# Density of states near the Fermi level and distance to the site's neighbours for point defects in crystals that contain tellurium

For 11 point defects in crystals that contain tellurium we ran rVV10 calculations in the unnamed code. The table shows the resulting density of states near the Fermi level and distance to the site's neighbours.

```
crystal     crystal structure                      defect  DOS within 0.4 eV of the Fermi level (states/eV per atom)  mean distance to neighbours (Å)
ReMo3Te8                 Pmm2                    3.12% Sb                                                      0.333                           2.8051
In2Te3                   R-3m  Sc-doped, cell of 35 atoms                                                      0.395                           2.9754
Ge3Bi2Te6                  Cm  Al-doped, cell of 33 atoms                                                      0.229                           2.7959
Ge2Sb2Te5               P-3m1  Ir-doped, cell of 36 atoms                                                      0.353                           2.7605
Sn3Te4                   R-3m  As-doped, cell of 28 atoms                                                      0.534                           3.0515
ZrPtTeS3                 P3m1                     3.7% As                                                      0.315                           2.5460
ZrMoTe4                P2_1/m                      25% Ta                                                      0.449                           2.8489
HfTe2               CdI2 type   S-doped, cell of 27 atoms                                                      0.258                           2.5648
MoTe2                  P2_1/m                    6.25% As                                                      0.376                           2.6220
ReWTeS3                P2_1/m  Cl-doped, cell of 24 atoms                                                      0.407                           2.8347
InGe2SbTe5               P3m1  Al-doped, cell of 36 atoms                                                      0.333                           2.7758
```

If you compare pairs of crystals, the one with the larger distance to the site's neighbours mostly also has the higher density of states near the Fermi level. An example that breaks the pattern: Al-doped Ge3Bi2Te6 (distance to the site's neighbours 2.7959 Å, density of states near the Fermi level 0.229 states/eV per atom) and MoTe2 with 6.25% As (distance to the site's neighbours 2.6220 Å, density of states near the Fermi level 0.376 states/eV per atom). Although the distance to the site's neighbours of Al-doped Ge3Bi2Te6 is larger, its density of states near the Fermi level is lower. The 3 crystals that contain germanium have a mean density of states near the Fermi level of 0.305 states/eV per atom. For the others the mean is 0.383 states/eV per atom. The highest density of states near the Fermi level in the table belongs to As-doped Sn3Te4 (0.534 states/eV per atom). The lowest density of states near the Fermi level belongs to Al-doped Ge3Bi2Te6 (0.229 states/eV per atom).